**Calculated net spin moments per atom for crystals that contain selenium**

In this example, VASP and LDA were used to calculate the net spin moments per atom for 11 crystals that contain selenium, and the results are collected in the table below. As a preparation step, all crystal structures were relaxed with PBE+D3(BJ). The column with the mean atomic mass is worked out from the formula and is not an output of the calculations.

| crystal | structure | mean atomic mass (u) | net moment per atom (μB) |
|---|---|---|---|
| VSnSeS3 | P2_1/m | 57.5 | 0.07 |
| TaReSeS3 | P3m1 | 90.4 | 0.00 |
| VGaSe2S2 | Pm | 57.1 | 0.00 |
| VPtSe4 | P2/m | 93.7 | 0.20 |
| VSe2 | CdI2 type | 69.6 | 0.00 |
| Hf2V2SeS7 | P3m1 | 63.5 | 0.16 |
| NbV3Se4S4 | P3m1 | 57.5 | 0.16 |
| VReSeS3 | P3m1 | 68.7 | 0.00 |
| Ti3V2Se8S2 | P3m1 | 62.8 | 0.08 |
| V2Sn2SeS7 | P3m1 | 53.6 | 0.17 |
| VSeS | P6_3mc | 54.0 | 0.19 |

Even with almost the same mean atomic mass, 57.1 u for VGaSe2S2 and 57.5 u for NbV3Se4S4, these two crystals differ clearly in net spin moment per atom, at 0.00 μB and 0.16 μB. Comparing mean atomic mass and net spin moment per atom in this table, no clear relation between the two appears.